### Calculated minimum direct gaps of crystals that contain arsenic

The following table contains the minimum direct gaps of 11 crystals that contain arsenic. These values were obtained by calculation with RPBE, run in PySCF 2.15.1. The structures used here had previously been relaxed with PBEsol. The mean atomic mass did not come from the calculations. It was obtained directly from the formula of each crystal.

```
crystal             mean atomic mass (u)  minimum direct gap (eV)
RuAs2 (Pnnm)                        83.6                     0.83
AlIn2As3 (Cc)                       80.2                     0.49
In4AsP3 (R3m)                       78.4                     0.35
AlGaSbAs (P3m1)                     73.3                     0.30
GaAs (zinc blende)                  72.3                     0.54
AlInAsP (R3m)                       61.9                     0.86
Al3SbAs2 (P3m1)                     58.8                     0.74
GaBAs2 (P-4m2)                      57.6                     0.70
AlAs (zinc blende)                  51.0                     2.03
Al3As2P (P3m1)                      43.6                     2.21
Al4AsP3 (R3m)                       34.5                     2.39
```

The mean atomic mass and the minimum direct gap generally moved in opposite directions: a higher mean atomic mass mostly went with a smaller minimum direct gap. This tendency did not hold for RuAs2 and AlGaSbAs. Although RuAs2 had the higher mean atomic mass (83.6 u against 73.3 u), its minimum direct gap of 0.83 eV was larger than the 0.30 eV of AlGaSbAs. AlInAsP and GaBAs2 formed another exception. Even though AlInAsP showed a higher mean atomic mass than GaBAs2 (61.9 u and 57.6 u), the minimum direct gap calculated for AlInAsP, 0.86 eV, was larger than the 0.70 eV calculated for GaBAs2. Splitting the table gave a mean minimum direct gap of 0.51 eV for the 3 crystals that contain gallium and of 1.24 eV for the others.